# Computed effective hole mass and lattice parameter a for crystals of space group P4/nmm

For 10 crystals of space group P4/nmm I ran rVV10 calculations in the unnamed plane-wave code to get the effective hole mass and lattice parameter a. The values are in the table. The mean atomic mass is not a result of the calculations. It follows from the formula.

| crystal | mean atomic mass (u) | hole mass (mₑ) | a (Å) |
|---|---|---|---|
| ZnGeSn2O4 | 54.9 | 1.4 | 3.86 |
| MgSnS2 | 51.8 | 1.2 | 4.96 |
| GePbO2 | 78.0 | 1.2 | 3.86 |
| MgGeO2 | 32.2 | 1.2 | 3.84 |
| SnPbBr4 | 107.6 | 1.0 | 5.67 |
| SrSnBr4 | 87.7 | 1.0 | 5.66 |
| BaSnBr4 | 95.9 | 1.0 | 5.70 |
| CdSnO2 | 65.8 | 0.9 | 4.09 |
| GeSnBr4 | 85.2 | 0.4 | 5.55 |
| Pb2SeS | 131.4 | 0.1 | 4.34 |

The effective hole mass of ZnGeSn2O4, 1.4 mₑ, is the largest effective hole mass here, while that of Pb2SeS, 0.1 mₑ, is the smallest effective hole mass. On the whole the mean atomic mass falls as the effective hole mass rises, with some exceptions. Compare SnPbBr4 and GeSnBr4. The effective hole mass of SnPbBr4 is larger (1.0 mₑ against 0.4 mₑ), and still its mean atomic mass is higher (107.6 u against 85.2 u). Averaged over the 4 crystals that contain oxygen, the effective hole mass is 1.2 mₑ. For the rest it is 0.8 mₑ.